For 6 crystals that contain silver, the elastic constant C44 and longitudinal speed of sound given here were obtained from calculations with PET-OMat-S, performed in UPET.

| crystal | structure | C44 (GPa) | longitudinal speed of sound (km/s) |
|---|---|---|---|
| SrAg2S2 | I4_1/amd | 11.90 | 3.4 |
| CuAgSn | half-Heusler | 21.13 | 3.6 |
| Co5NiAg6 | P3m1 | 29.08 | 4.3 |
| Y2CoAg | P4/mmm | 32.93 | 4.1 |
| Nb2Cu3Ag | R-3m | 61.19 | 4.9 |
| Al2CoAg | Heusler | 70.00 | 5.3 |

The longitudinal speed of sound and the elastic constant C44 vary largely in the same direction: a higher longitudinal speed of sound usually coincides with a higher elastic constant C44. One deviation concerns Co5NiAg6 and Y2CoAg. The longitudinal speed of sound is higher for Co5NiAg6, at 4.3 km/s against 4.1 km/s, but the elastic constant C44 of Co5NiAg6, 29.08 GPa, is lower than that of Y2CoAg, 32.93 GPa.